Results for crystals that contain carbon: band gaps

Below are 9 crystals that contain carbon with their band gaps. The values come from calculations with MS0, run in VASP. Before these calculations, all crystal structures had been relaxed with r2SCAN+D3(BJ). The mean atomic mass is fixed by the formula. It is not an output of the calculations.

```
crystal    structure  mean atomic mass (u)  band gap (eV)
ZnH6C2        P2_1/c                  10.6          4.812
HgH3CSO3        C2/c                  32.9          3.394
AgCNO         P2_1/m                  37.5          3.223
AgCSN         P2_1/m                  41.5          2.285
Ag2C2SN2O         Pm                  39.5          2.180
H2C7S6           P-1                  18.6          1.616
H2Se6C7          P-1                  37.3          1.296
H15C14SO         P-1                   7.5          0.820
Te6H2C7          P-1                  56.8          0.489
```

The mean atomic mass and the band gap show no clear relation here.